For 12 crystals of four elements, effective electron mass, volume per atom, formation energy and density were calculated with PBE+D3 using VASP and are tabulated below.

```
crystal	structure	electron mass (mₑ)	volume per atom (Å³)	formation energy (eV/atom)	density (g/cm³)
GaInCu2O4	P-3m1	0.45	12.6	-1.22	6.18
MgZn2CdO4	Amm2	0.19	13.8	-1.62	4.98
ZnBe3SeS3	R3m	0.39	16.2	-0.92	3.42
CaBe2AsP	C2/m	0.45	16.4	-0.70	3.32
Be3CdSeS3	R3m	0.41	17.3	-0.81	3.78
Al3Ga2InP6	P31m	0.31	21.3	-0.50	3.39
Al4Te2SeS	P3m1	0.59	27.4	-0.53	3.59
Cd3Br2Cl2F2	Fmmm	0.30	29.1	-1.31	3.84
Cd3Sn3Se5S	P3m1	0.74	31.9	-0.41	4.86
CaMgAsI	Pmm2	0.21	35.8	-0.95	3.09
Cs2Sn2Br3Cl3	Pmmm	0.11	37.1	-1.56	3.80
Cs2Sn2Br3Cl3	P4mm	0.13	37.1	-1.56	3.80
```

On the whole, the effective electron mass is larger where the formation energy is higher. Compared with GaInCu2O4, Al3Ga2InP6 has the higher formation energy (-0.50 eV/atom against -1.22 eV/atom), yet its effective electron mass of 0.31 mₑ is smaller than the 0.45 mₑ of GaInCu2O4.